Films with (010) faces: mean nearest-neighbour distance and surface energy

For 13 films with (010) faces, the mean nearest-neighbour distance and surface energy were calculated with PET-OMAD-S using UPET, and the results are given below.

| crystal | crystal structure | film | mean nearest-neighbour distance (Å) | surface energy (J/m²) |
|---|---|---|---|---|
| SiGeO4(010) | Cmmm | 12.4 Å | 1.796 | 1.08 |
| Ti3MoN2(010) | Imm2 | 6.2 Å | 1.993 | 1.99 |
| TaNb2N3(010) | Cm | 4.4 Å | 2.077 | 2.93 |
| YSc4N5(010) | Immm | 9.2 Å | 2.200 | 1.23 |
| GaInS3(010) | Cc | 10.0 Å | 2.271 | 0.60 |
| Ru2SbP(010) | Pmn2_1 | 12.9 Å | 2.414 | 1.35 |
| GaAlAs2(010) | Cm | 11.9 Å | 2.435 | 0.65 |
| Al2GaSbAs2(010) | Cm | 8.4 Å | 2.477 | 0.64 |
| Nb2AsP(010) | Pc | 9.6 Å | 2.501 | 1.99 |
| ZrHfSi4(010) | Amm2 | 7.4 Å | 2.508 | 1.99 |
| TiWSi4(010) | Amm2 | 10.0 Å | 2.520 | 2.04 |
| TiAl6Mo(010) | C2/m | 5.7 Å | 2.631 | 1.93 |
| CuAg2Sn(010) | P2_1/m | 4.6 Å | 2.685 | 0.84 |

Sorting the crystals by mean nearest-neighbour distance reveals no clear pattern in the surface energy. Of the crystals, 3 contain gallium. Their mean surface energy is 0.63 J/m², compared with 1.74 J/m² for the remainder. The mean nearest-neighbour distance hardly differs between Al2GaSbAs2(010) (2.477 Å) and Nb2AsP(010) (2.501 Å), while the surface energy does: 0.64 J/m² against 1.99 J/m². The highest surface energy in the table belongs to TaNb2N3(010), at 2.93 J/m², and the lowest to GaInS3(010), at 0.60 J/m².